Listed here are 8 crystals of space group R32 together with their lattice parameter a, maximum zone-centre phonon frequency without LO shift and band gap, which were computed with PBE using SIESTA.

<table>
<tr><th>crystal</th><th>a (Å)</th><th>max. phonon at Γ, no LO shift (cm⁻¹)</th><th>band gap (eV)</th></tr>
<tr><td>MgHfO3</td><td>5.3426</td><td>675.03</td><td>4.57</td></tr>
<tr><td>YAlO3</td><td>5.4007</td><td>680.09</td><td>4.02</td></tr>
<tr><td>YInO3</td><td>5.7022</td><td>555.18</td><td>2.36</td></tr>
<tr><td>MgSnO3</td><td>5.3637</td><td>601.13</td><td>1.79</td></tr>
<tr><td>Ni3S2</td><td>5.7446</td><td>353.91</td><td>0.00</td></tr>
<tr><td>Li5As</td><td>4.9334</td><td>427.33</td><td>0.00</td></tr>
<tr><td>Li5Sb</td><td>5.1221</td><td>372.00</td><td>0.00</td></tr>
<tr><td>W3P2C</td><td>5.4853</td><td>479.39</td><td>0.00</td></tr>
</table>

The maximum zone-centre phonon frequency without LO shift and the band gap tend to rise together: where the maximum zone-centre phonon frequency without LO shift is higher, the band gap is mostly larger too. The tendency does not hold for every pair. YAlO3 has the higher maximum zone-centre phonon frequency without LO shift (680.09 cm⁻¹ against 675.03 cm⁻¹ for MgHfO3), yet its band gap of 4.02 eV is smaller than that of MgHfO3, at 4.57 eV.